Crystals of three elements, calculated minimum optical phonon frequency, maximum zone-centre phonon frequency without LO shift and volume per atom

Listed below are 17 crystals of three elements together with their minimum optical phonon frequency, maximum zone-centre phonon frequency without LO shift and volume per atom. All values were calculated with PBE using VASP.

```
crystal	structure	min. optical phonon at Γ (cm⁻¹)	max. phonon at Γ, no LO shift (cm⁻¹)	volume per atom (Å³)
CdSeO4	Cmcm	56.1	868.28	15.254
Si2As2O	Cmc2_1	72.9	835.97	21.012
SiPbC2	P3m1	137.1	775.47	14.436
MgGeO3	R32	201.3	684.09	9.992
InAlN2	P4/mmm	-163.1	612.83	11.028
TlO4F	F-43m	-613.9	606.53	16.828
MgZnO2	R-3m	151.2	521.73	9.894
Al4AsP3	Amm2	86.9	417.39	21.497
TiTaSi2	Immm	47.4	375.21	15.285
CaMg7Ge4	P-43m	105.0	304.83	23.113
NaYS2	R-3m	119.1	268.12	22.944
Ca3PCl3	Pm-3m	74.1	260.12	26.639
TiPbSb2	R3m	22.9	254.44	36.648
LiSbSe2	Cm	36.1	219.36	24.535
Hg3SeS2	P-3m1	-125.5	191.81	22.607
SnPbCl4	R-3m	-32.0	169.63	28.723
ZnSnSe2	P4/mmm	-122.6	125.74	21.809
```

The highest maximum zone-centre phonon frequency without LO shift in the table is found for CdSeO4 (868.28 cm⁻¹), the lowest for ZnSnSe2 (125.74 cm⁻¹). When the crystals are compared by maximum zone-centre phonon frequency without LO shift, those with the higher values are mostly found to have a smaller volume per atom. This does not hold for every pair. Si2As2O has a higher maximum zone-centre phonon frequency without LO shift than MgZnO2 (835.97 cm⁻¹ against 521.73 cm⁻¹), but a larger volume per atom (21.012 Å³ against 9.894 Å³). A mean maximum zone-centre phonon frequency without LO shift of 703.32 cm⁻¹ is found for the 5 crystals that contain oxygen, compared with 331.25 cm⁻¹ for the rest.

In the table of phonon frequencies, imaginary frequencies are listed as negative numbers. Where such a value appears, the structure is not stable in the form given.